This table holds 10 crystals that contain scandium. The volume per atom, longitudinal speed of sound, transverse speed of sound and Young's modulus shown for each were calculated with HSE06 in the unnamed code.

| crystal | structure | volume per atom (Å³) | longitudinal speed of sound (km/s) | transverse speed of sound (km/s) | Young's modulus (GPa) |
|---|---|---|---|---|---|
| La3ScO | Pm-3m | 27.0 | 4.111 | 2.3 | 80 |
| ScWO4 | Cmmm | 11.5 | 7.150 | 3.8 | 261 |
| Sc3CuO | Pm-3m | 16.3 | 7.058 | 4.3 | 195 |
| CuScO2 | R-3m | 12.8 | 6.845 | 3.3 | 135 |
| YScO3 | Pmn2_1 | 11.6 | 6.635 | 3.3 | 149 |
| ScCo | CsCl type | 14.9 | 6.577 | 3.9 | 220 |
| Sc3AlN4 | P-43m | 13.3 | 8.365 | 4.1 | 151 |
| ScAl3N4 | P-43m | 11.3 | 9.657 | 5.2 | 231 |
| Sc3CoCu2 | P-3m1 | 16.5 | 5.502 | 3.0 | 122 |
| ScCu | CsCl type | 17.4 | 5.333 | 2.9 | 113 |

The volume per atom ranges from 11.3 Å³ for ScAl3N4 up to 27.0 Å³ for La3ScO. A higher longitudinal speed of sound tends to come with a smaller volume per atom here, although the pattern is not strict. Compare Sc3CuO with YScO3: with longitudinal speed of sound values of 7.058 km/s and 6.635 km/s, the longitudinal speed of sound of Sc3CuO is higher. Its volume per atom, however, is larger, at 16.3 Å³ against 11.6 Å³.